Below you will find 11 point defects in crystals that contain boron. Their maximum gap near the Fermi level, maximum shift of a host atom and defect formation energy were computed with PBEsol in VASP 6.6.1.

```
crystal	crystal structure	defect	max. gap near the Fermi level (eV)	max. shift of a host atom (Å)	defect formation energy (eV)
Al2InB5N8	I-4m2	In-on-Al antisite, cell of 32 atoms	2.514	0.17	4.886
BaB2S4	Cc	B vacancy (3-fold site), cell of 27 atoms	1.258	1.06	2.687
BSb	zinc blende	Cu interstitial, cell of 33 atoms	0.613	0.08	2.540
Al2GaB3N6	P31m	Ga-on-Al antisite, cell of 36 atoms	3.829	0.05	1.924
B2O3	P3_121	O vacancy (site 2 of 2), cell of 44 atoms	5.061	0.35	1.763
B3P2N	Imm2	P-on-B antisite (next to 2 N), cell of 30 atoms	0.842	0.50	1.680
B5As2P3	R3m	Li interstitial, cell of 41 atoms	0.905	0.05	1.454
Sc3Al3GaIn4BN12	P3	Li interstitial, cell of 25 atoms	1.029	0.23	0.933
FeBO3	R-3c	B-on-Fe antisite, cell of 40 atoms	0.654	0.33	-0.345
GaB2Sb2As	Imm2	Ga-on-B antisite, cell of 30 atoms	0.400	0.30	-0.355
GaCu2BSe4	I-4	O interstitial, cell of 33 atoms	0.996	0.75	-1.240
```

Averaged over the 3 crystals that contain aluminium, the maximum shift of a host atom is 0.15 Å, compared with 0.43 Å for the rest. We do not see any clear link between maximum shift of a host atom and defect formation energy for these crystals.

The defect energies are for neutral defects, with atoms exchanged with the pure elements.